# Calculated density of states near the Fermi level and work function of films that contain germanium

This section collects density of states near the Fermi level and work function for 15 films that contain germanium. The values are results of r2SCAN calculations carried out with VASP 6.6.1. Structural relaxation had been done separately, with PBE, prior to the calculations reported here.

| crystal | crystal structure | film | DOS within 0.2 eV of the Fermi level (states/eV per atom) | work function (eV) |
|---|---|---|---|---|
| LuAuGe(11-20) | P6_3mc | 4.4 Å | 0.300 | 4.2 |
| Ge3C(11-20) | R3m | 5.5 Å | 0.443 | 4.8 |
| HfTiSi2Ge2(100) | C2 | 8.8 Å | 0.447 | 4.1 |
| Pt4SiGe(010) | C2/m | 4.0 Å | 0.479 | 5.3 |
| Mn3Cr2Al5Ge5(100) | – | 10 Å, Cr at the surface | 0.520 | 4.6 |
| WMoSi2Ge2(110) | P4mm | 9.3 Å | 0.558 | 4.3 |
| HfPtGe2(100) | Pmn2_1 | 7.7 Å | 0.609 | 4.4 |
| GeSn(11-20) | NiAs type | 6.2 Å | 0.612 | 4.5 |
| AlNi2Ge(001) | – | 10 Å, Ge at the surface | 0.708 | 4.7 |
| NbGe2(0001) | P6_222 | 9.1 Å | 0.827 | 4.3 |
| LaCo2Ge2(101) | I4/mmm | 11.4 Å | 0.838 | 4.5 |
| Ta2NbGe6(001) | C222 | 6.8 Å | 0.905 | 4.4 |
| CoNiSiGe(010) | Pmn2_1 | 5.3 Å | 0.987 | 4.8 |
| VMoGe4(010) | P2_1/m | 3.4 Å | 1.061 | 4.6 |
| Hf3Ge2(100) | P4/mbm | 3.6 Å | 1.272 | 4.0 |

The work function does not follow the density of states near the Fermi level in any evident way for this set of crystals. Among these crystals, Hf3Ge2(100) has the highest density of states near the Fermi level (1.272 states/eV per atom), while LuAuGe(11-20) has the lowest (0.300 states/eV per atom).